**Calculated distance to the site's neighbours and change in volume per atom for point defects in crystals that contain zirconium**

For 11 point defects in crystals that contain zirconium, distance to the site's neighbours and change in volume per atom were calculated with SevenNet-l3i5+D3(BJ) using SevenNet. The results are tabulated below.

| crystal | crystal structure | defect | mean distance to neighbours (Å) | change in volume (%) |
|---|---|---|---|---|
| ZrCoBi | half-Heusler | Sb-doped, cell of 24 atoms | 2.6272 | −0.7 |
| ZrTiPb2O6 | I4mm | Sb-doped, cell of 40 atoms | 2.1583 | −0.4 |
| ZrHfSnSe6 | P3m1 | Sb-doped, cell of 36 atoms | 2.8994 | −0.3 |
| ZrHf2S6 | P-3m1 | Cl-doped, cell of 36 atoms | 2.6534 | 0.0 |
| ZrSnS4 | P-3m1 | As-doped, cell of 36 atoms | 2.6945 | 0.2 |
| Li2ZrTeO6 | R3 | Nb-doped, cell of 40 atoms | 2.0112 | 0.7 |
| Sr2ZrHfO6 | I4/m | N-doped, cell of 30 atoms | 2.0868 | 0.7 |
| ZrTi2Pb3O9 | Pm | 11.1% N | 2.0949 | 1.4 |
| ZrSnO4 | P-3m1 | P-doped, cell of 24 atoms | 2.4946 | 1.9 |
| ZrO2 | P2_1/c | Y-doped, cell of 24 atoms | 2.2932 | 2.4 |
| ZrSn3Se8 | P-3m1 | 6.25% I | 3.0402 | 3.5 |

The largest distance to the site's neighbours is found for ZrSn3Se8 with 6.25% I and the smallest distance to the site's neighbours for Nb-doped Li2ZrTeO6, at 3.0402 Å and 2.0112 Å. Across these crystals, the distance to the site's neighbours gives no clear indication of the change in volume per atom. The mean distance to the site's neighbours is 2.1898 Å for the 6 crystals that contain oxygen and 2.7829 Å for the remainder.